### Minimum direct gap and ionisation energy, computed for films with (11-20) faces

The table below lists minimum direct gap and ionisation energy for 19 films with (11-20) faces, all calculated with PBE in Quantum ESPRESSO 7.5.

<table>
<tr><th>crystal</th><th>crystal structure</th><th>film</th><th>minimum direct gap (eV)</th><th>ionisation energy (eV)</th></tr>
<tr><td>ScInO3(11-20)</td><td>R3c</td><td>5.5 Å</td><td>1.958</td><td>6.476</td></tr>
<tr><td>Al2PN(11-20)</td><td>R3m</td><td>3.4 Å</td><td>2.832</td><td>5.861</td></tr>
<tr><td>Zn5TeSe2S2(11-20)</td><td>R3m</td><td>6.1 Å</td><td>2.075</td><td>5.710</td></tr>
<tr><td>MgCdTe2(11-20)</td><td>P3m1</td><td>7.0 Å</td><td>2.101</td><td>5.619</td></tr>
<tr><td>AlGa2P3(11-20)</td><td>P3m1</td><td>7.8 Å</td><td>1.608</td><td>5.516</td></tr>
<tr><td>GaCuPCl(11-20)</td><td>R3m</td><td>7.7 Å</td><td>1.907</td><td>5.448</td></tr>
<tr><td>Zn3Cd2TeS4(11-20)</td><td>R3m</td><td>8.1 Å</td><td>1.462</td><td>5.420</td></tr>
<tr><td>Tl3ICl2(11-20)</td><td>P-6m2</td><td>4.6 Å</td><td>3.000</td><td>5.398</td></tr>
<tr><td>ZnCdTe2(11-20)</td><td>P3m1</td><td>9.0 Å</td><td>1.712</td><td>5.394</td></tr>
<tr><td>Cd5Se2S3(11-20)</td><td>R-3m</td><td>4.0 Å</td><td>1.074</td><td>5.380</td></tr>
<tr><td>Mg2ZnHgTe4(11-20)</td><td>R3m</td><td>11.4 Å</td><td>1.350</td><td>5.314</td></tr>
<tr><td>AlGaPN(11-20)</td><td>R3m</td><td>5.3 Å</td><td>0.861</td><td>5.271</td></tr>
<tr><td>Ga3In2As5(11-20)</td><td>R3m</td><td>4.2 Å</td><td>1.708</td><td>5.192</td></tr>
<tr><td>InAlN2(11-20)</td><td>R3m</td><td>10.0 Å</td><td>0.972</td><td>5.170</td></tr>
<tr><td>GaAlAs2(11-20)</td><td>R3m</td><td>8.1 Å</td><td>1.390</td><td>5.162</td></tr>
<tr><td>Ga2AsN(11-20)</td><td>R3m</td><td>7.3 Å</td><td>0.569</td><td>4.906</td></tr>
<tr><td>Sn4PbTe2S3(11-20)</td><td>R3m</td><td>6.5 Å</td><td>0.621</td><td>4.402</td></tr>
<tr><td>ScInN2(11-20)</td><td>R-3m</td><td>6.6 Å</td><td>0.368</td><td>4.355</td></tr>
<tr><td>CaCd2As2(11-20)</td><td>P-3m1</td><td>8.9 Å</td><td>0.386</td><td>4.255</td></tr>
</table>

A higher ionisation energy goes, on the whole, with a larger minimum direct gap. Against the trend, ScInO3(11-20) combines a higher ionisation energy than Tl3ICl2(11-20) (6.476 eV versus 5.398 eV) with a smaller minimum direct gap (1.958 eV versus 3.000 eV). In this set the ionisation energy is highest for ScInO3(11-20) (6.476 eV) and lowest for CaCd2As2(11-20) (4.255 eV).